# Table of defect formation energy, outward shift of the neighbours and maximum shift of a host atom: point defects in crystals that contain oxygen

This table holds calculated defect formation energy, outward shift of the neighbours and maximum shift of a host atom for 16 point defects in crystals that contain oxygen. The method is r2SCAN, and the program is the unnamed code.

| crystal | crystal structure | defect | defect formation energy (eV) | mean outward shift of neighbours (Å) | max. shift of a host atom (Å) |
|---|---|---|---|---|---|
| MgGa2O4 | Imma | Ga vacancy (4-fold site), cell of 27 atoms | 10.3 | 0.21 | 0.21 |
| Ba2SrTi3O9 | Pm | Ba vacancy (site 1 of 2), cell of 29 atoms | 9.7 | 0.02 | 0.12 |
| Ba2ZrTiO6 | Fm-3m | Ba vacancy, cell of 39 atoms | 9.7 | 0.07 | 0.07 |
| Ba3HfPb2O9 | P4/mmm | Pb vacancy, cell of 29 atoms | 9.1 | 0.08 | 0.18 |
| LiLa2FeO6 | R-3 | Fe-on-La antisite, cell of 40 atoms | 7.8 | −0.11 | 0.50 |
| AlGaO3 | Cm | O vacancy (next to 3 Al), cell of 29 atoms | 7.1 | −0.02 | 0.18 |
| ZnO | wurtzite | Zn vacancy, cell of 35 atoms | 6.1 | 0.19 | 0.20 |
| HfTiPb2O6 | Pmm2 | O vacancy (next to 1 Hf and 1 Ti), cell of 39 atoms | 5.4 | 0.12 | 0.23 |
| MnAl2O4 | spinel | Mn vacancy, cell of 55 atoms | 5.3 | 0.07 | 0.07 |
| Ba2CuO2F | R-3m | O vacancy, cell of 41 atoms | 5.1 | −0.12 | 0.17 |
| KTaO3 | cubic perovskite | K vacancy, cell of 39 atoms | 4.9 | 0.03 | 0.03 |
| Mg2ZnCdO4 | Pmm2 | Zn vacancy, cell of 31 atoms | 4.5 | 0.18 | 0.26 |
| La4MgS6O | P6_3mc | S vacancy (5-fold site), cell of 23 atoms | 4.5 | −0.04 | 0.37 |
| LuGaIn2O6 | R3 | In-on-Ga antisite, cell of 40 atoms | 0.6 | 0.12 | 0.15 |
| Sr2HfTiO6 | I4/m | Hf-on-Ti antisite, cell of 40 atoms | −0.8 | 0.08 | 0.14 |
| Mg3Zn5O8 | Cm | Mg-on-Zn antisite (site 2 of 4), cell of 32 atoms | −2.5 | −0.01 | 0.02 |

No clear link between defect formation energy and maximum shift of a host atom appears here. All defects are neutral, with energies referring to atoms exchanged with the pure elements.